**Band gaps for a set of crystals of space group I-4 that contain oxygen**

This section reports band gaps of 8 crystals of space group I-4 that contain oxygen, computed with revTPSS in VASP. The calculations were performed on structures previously relaxed with PBEsol. The column of mean atomic mass is included for reference and is determined by composition alone.

| crystal | band gap (eV) | mean atomic mass (u) |
|---|---|---|
| Al2AsPO8 | 5.00 | 24 |
| Zr2HfTiO8 | 3.52 | 45 |
| SrZrRuPbO6 | 0.00 | 58 |
| AlAsO4 | 4.73 | 28 |
| AlPO4 | 6.12 | 20 |
| BaMo2PbO8 | 3.23 | 55 |
| BiAsO4 | 3.50 | 58 |
| SiGeSn2O8 | 1.79 | 39 |

The mean atomic mass and the band gap broadly move in opposite directions: a higher mean atomic mass usually comes with a smaller band gap. A counterexample is BiAsO4 against SiGeSn2O8: its mean atomic mass is higher (58 u against 39 u), but its band gap of 3.50 eV is larger than the 1.79 eV of SiGeSn2O8. Of the crystals listed, AlPO4 has the largest band gap, at 6.12 eV, and SrZrRuPbO6 the smallest, at 0.00 eV.